For 9 scandium-doped crystals, the substitution energy, distance to the site's neighbours and change in volume per atom were calculated with PET-OMat-S in UPET, and the results are collected below.

```
crystal   crystal structure                      defect  substitution energy (eV)  mean distance to neighbours (Å)  change in volume (%)
Si4SnC5                P3m1  Sc-doped, cell of 40 atoms                     -1.36                             2.12                -0.429
VSiC2                   R3m  Sc-doped, cell of 28 atoms                     -0.64                             2.18                 2.292
TiTa3C4                Pmmm  Sc-doped, cell of 32 atoms                     -0.61                             2.27                 0.326
HfCu2P2               P-3m1  Sc-doped, cell of 30 atoms                     -0.53                             2.68                 0.095
ZrNb2CN2               Immm  Sc-doped, cell of 30 atoms                     -0.44                             2.26                -0.534
NbCo4Mo               F-43m  Sc-doped, cell of 24 atoms                     -0.13                             2.83                 0.709
Ti                   P6/mmm  Sc-doped, cell of 36 atoms                      0.30                             3.02                 0.800
HfIr3            Cu3Au type  Sc-doped, cell of 32 atoms                      0.79                             2.80                -0.155
TaV2            cubic Laves  Sc-doped, cell of 24 atoms                      1.53                             3.03                 1.036
```

On the whole, the substitution energy is higher where the distance to the site's neighbours is larger, although the rule is not strict. Not every pair fits, however. Compared with Sc-doped ZrNb2CN2, Sc-doped TiTa3C4 has the larger distance to the site's neighbours, 2.27 Å against 2.26 Å, and still its substitution energy of -0.61 eV is lower than the -0.44 eV of Sc-doped ZrNb2CN2. The highest substitution energy belongs to Sc-doped TaV2 (1.53 eV) and the lowest to Sc-doped Si4SnC5 (-1.36 eV). Averaged over the 4 crystals that contain carbon, the substitution energy comes to -0.76 eV. For the remaining crystals the mean is 0.39 eV.

Each defect is neutral, and its energy assumes that atoms are exchanged with the pure elements.